Calculations with SevenNet-l3i5 in SevenNet 0.13.0 provided the density, elastic constant C11 and elastic constant C12 for the 12 crystals of space group Fm-3m in the following table.

\begin{tabular}{lrrr}
\hline
crystal & density (g/cm³) & C11 (GPa) & C12 (GPa) \\
\hline
Cs2MoCl6 & 3.222 & 14 & 8.6 \\
K2WCl6 & 3.088 & 14 & 9.9 \\
La2AlFeO6 & 6.557 & 200 & 54.4 \\
Na2TaNbO6 & 5.410 & 414 & 72.2 \\
NaNb2BiO6 & 6.397 & 330 & 86.5 \\
Sr2TiPbO6 & 6.269 & 245 & 91.8 \\
TaRuPb2O6 & 9.959 & 323 & 104.3 \\
Ba2NbRuO6 & 6.746 & 277 & 110.0 \\
CaLaRu2O6 & 6.369 & 254 & 122.8 \\
MnFeCo6 & 8.776 & 174 & 124.5 \\
CoCu3 & 9.016 & 139 & 156.7 \\
MnFePt6 & 17.641 & 326 & 201.5 \\
\hline
\end{tabular}

For density, the extremes are MnFePt6 with 17.641 g/cm³ and K2WCl6 with 3.088 g/cm³. Where the density is higher, the elastic constant C12 is in most cases higher too. One case against the tendency: La2AlFeO6, with a higher density than Sr2TiPbO6 (6.557 g/cm³ against 6.269 g/cm³), has an elastic constant C12 of 54.4 GPa, which is lower than the 91.8 GPa of Sr2TiPbO6. A mean density of 10.991 g/cm³ holds for the 3 crystals that contain iron, against 6.275 g/cm³ for all others.